**On the elastic constant C12 and birefringence of crystals of space group P-3m1**

The elastic constant C12 and birefringence of 9 crystals of space group P-3m1 were calculated with PBE by means of VASP 6.6.1. The values are reported in the table below.

| crystal | C12 (GPa) | birefringence, extraordinary less ordinary index |
|---|---|---|
| CsTlBr2 | 10 | -0.0055 |
| CsLiI2 | 7 | 0.0486 |
| LaScAl2O6 | 116 | -0.0430 |
| CsTlI2 | 8 | -0.0366 |
| Rb2SnF6 | 16 | -0.0173 |
| Rb3BrCl2 | 9 | -0.0031 |
| Y2O3 | 138 | -0.0489 |
| CsLi3O2 | 14 | -0.0149 |
| CsKI2 | 7 | 0.0180 |

Among the crystals listed, CsLiI2 has the highest birefringence, at 0.0486, whereas the lowest birefringence, -0.0489, belongs to Y2O3. The birefringence and the elastic constant C12 are broadly related in the opposite sense, a higher birefringence usually going with a lower elastic constant C12. An exception is provided by CsTlBr2 and CsTlI2. The birefringence is higher for CsTlBr2, at -0.0055 compared with -0.0366, yet the elastic constant C12 of CsTlBr2 is higher, at 10 GPa compared with 8 GPa.